Table of volume per atom and density of states near the Fermi level for crystals of three elements

Listed are 14 crystals of three elements with their volume per atom and density of states near the Fermi level, all computed at the r2SCAN level in VASP.

| crystal | volume per atom (Å³) | DOS within 0.2 eV of the Fermi level (states/eV per atom) |
|---|---|---|
| TaMoC2 (P-6m2) | 10.93 | 0.50 |
| ScTiO3 (cubic perovskite) | 11.12 | 0.57 |
| Zr2MoN3 (P-3m1) | 11.40 | 0.50 |
| CoNiSi4 (P4/mmm) | 12.63 | 0.17 |
| Ga4AsN3 (P3m1) | 13.85 | 0.10 |
| VSbC2 (P6_3mc) | 13.90 | 0.55 |
| TiNi2Sn (Heusler) | 13.98 | 0.61 |
| Pd2PbO3 (Cmmm) | 14.77 | 0.53 |
| TaSiGe (P3_212) | 15.22 | 0.33 |
| LaGa3Rh (I4mm) | 19.76 | 0.56 |
| Cu2TeS (I-42d) | 20.73 | 0.67 |
| Rh3Pb2Te2 (R-3m) | 22.07 | 0.41 |
| InAgSe2 (I4_1/amd) | 22.62 | 0.22 |
| BaNa6Sb (R-3m) | 37.36 | 0.50 |

No clear link between density of states near the Fermi level and volume per atom appears here. Of these crystals, Cu2TeS has the highest density of states near the Fermi level, at 0.67 states/eV per atom, and Ga4AsN3 the lowest density of states near the Fermi level, at 0.10 states/eV per atom.